We calculated the formation energy and mean nearest-neighbour distance of 8 crystals that contain nickel with r2SCAN, using the unnamed code, and list them in the following table. The mean atomic mass was obtained from the formula of each crystal, not calculated.

| crystal | mean atomic mass (u) | formation energy (eV/atom) | mean nearest-neighbour distance (Å) |
|---|---|---|---|
| Zr2TiNiSi4 (Pm) | 50 | −0.63 | 2.4946 |
| CaNi2 (cubic Laves) | 52 | −0.12 | 2.6605 |
| FeCo3Ni3 (R3m) | 58 | 0.01 | 2.4642 |
| Ni4Mo (I4/m) | 66 | −0.04 | 2.5072 |
| Ni2PdPtSiGe3 (Pm) | 83 | −0.39 | 2.3762 |
| MgNi5Te6 (P-31m) | 90 | −0.18 | 2.6757 |
| Co2NiTe4 (spinel) | 98 | −0.19 | 2.4732 |
| In2NiAg (C2/m) | 99 | −0.08 | 2.6607 |

No clear trend connects mean nearest-neighbour distance with mean atomic mass in this set. The mean nearest-neighbour distance of FeCo3Ni3 (2.4642 Å) is close to that of Co2NiTe4 (2.4732 Å), yet their mean atomic mass values differ clearly (58 u and 98 u). The mean nearest-neighbour distance is largest for MgNi5Te6, at 2.6757 Å, and smallest for Ni2PdPtSiGe3, at 2.3762 Å.